Calculated formation energy, density and mean nearest-neighbour distance, crystals of four elements

This entry records the formation energy, density and mean nearest-neighbour distance of 15 crystals of four elements. The values came from PBEsol calculations run in the unnamed plane-wave code.

```
crystal      structure  formation energy (eV/atom)  density (g/cm³)  mean nearest-neighbour distance (Å)
HfTiNb2Si8          Cm                       −0.58              6.0                               2.5078
Cs2CuAuO2         C2/m                       −0.91              5.6                               2.2394
KLaSn2O6         Fm-3m                       −2.10              6.4                               2.1916
HfTi2Nb3C6        C2/m                       −0.81              8.0                               2.1779
HfZnCu2S4        I-42m                       −0.80              5.4                               2.2996
ZrCr4Mo3N8          Cm                       −0.70              7.9                               2.0461
Mn3CoIr2Ge6       Cmmm                       −0.14              9.5                               2.4662
RbAgB2F8          Amm2                       −2.63              3.2                               1.6171
W4MoSi7Ge3          Cm                       −0.34             10.0                               2.5987
ZrPbBi2O6         Pmm2                       −1.68              7.8                               2.1345
NaVSO2          P4/mmm                       −1.66              3.5                               2.1084
CuBiTeO         P4/nmm                       −0.58              9.1                               2.4838
Ag2Bi2SeS3        R-3m                       −0.26              7.7                               2.7553
CdCu2SnS4        I-42m                       −0.45              4.9                               2.3320
Ag5BiS4Cl2        Amm2                       −0.17              5.8                               2.4994
```

Ag2Bi2SeS3 came out with the largest mean nearest-neighbour distance (2.7553 Å), while RbAgB2F8 had the smallest mean nearest-neighbour distance (1.6171 Å). In most cases, a crystal with a larger mean nearest-neighbour distance also showed a higher formation energy. One case ran the other way: KLaSn2O6, with the larger mean nearest-neighbour distance (2.1916 Å against 2.0461 Å for ZrCr4Mo3N8), had a formation energy of −2.10 eV/atom, lower than the −0.70 eV/atom of ZrCr4Mo3N8. The mean nearest-neighbour distance of KLaSn2O6 (2.1916 Å) was close to that of HfTi2Nb3C6 (2.1779 Å). Their formation energy still differed clearly, at −2.10 eV/atom against −0.81 eV/atom.